### Table of mean nearest-neighbour distance, formation energy and density of states near the Fermi level for crystals that contain iridium

Calculations with PBE in CP2K 2026.2 yield the mean nearest-neighbour distance, formation energy and density of states near the Fermi level for 12 crystals that contain iridium. These values make up the table.

| crystal | structure | mean nearest-neighbour distance (Å) | formation energy (eV/atom) | DOS within 0.2 eV of the Fermi level (states/eV per atom) |
|---|---|---|---|---|
| IrMoO5 | Amm2 | 1.8973 | -1.255 | 0.3 |
| LiAl2Ir | Heusler | 2.6149 | -0.686 | 0.4 |
| IrSi | Pnma | 2.4208 | -0.623 | 0.4 |
| PdIrSi2 | Pmc2_1 | 2.4244 | -0.609 | 0.2 |
| NiIrSi2 | Pmn2_1 | 2.3649 | -0.594 | 0.2 |
| PtIrSiGe | Pmn2_1 | 2.4576 | -0.528 | 0.1 |
| PtIr3Ge4 | Pm | 2.5002 | -0.316 | 0.4 |
| Al3Cu3Ir2 | P-6m2 | 2.4751 | -0.312 | 0.4 |
| Ir4SiGe | P-6m2 | 2.5347 | -0.073 | 0.5 |
| AuIrGe2 | Pmn2_1 | 2.5125 | -0.065 | 0.3 |
| IrRu5 | R32 | 2.6664 | -0.039 | 0.9 |
| IrRu5 | P-6m2 | 2.6569 | -0.020 | 0.9 |

Where the density of states near the Fermi level is higher, the mean nearest-neighbour distance is usually larger too. IrMoO5 and PtIrSiGe form an exception. The density of states near the Fermi level of IrMoO5 (0.3 states/eV per atom) is higher than that of PtIrSiGe (0.1 states/eV per atom). Even so, the mean nearest-neighbour distance of IrMoO5 (1.8973 Å) is smaller than that of PtIrSiGe (2.4576 Å). A further exception appears when IrSi is compared with AuIrGe2. Here IrSi shows the higher density of states near the Fermi level (0.4 states/eV per atom against 0.3 states/eV per atom). Yet its mean nearest-neighbour distance of 2.4208 Å is smaller than the 2.5125 Å found for AuIrGe2. Among these crystals, IrRu5 (R32) reaches the largest mean nearest-neighbour distance. The crystal with the smallest mean nearest-neighbour distance is IrMoO5.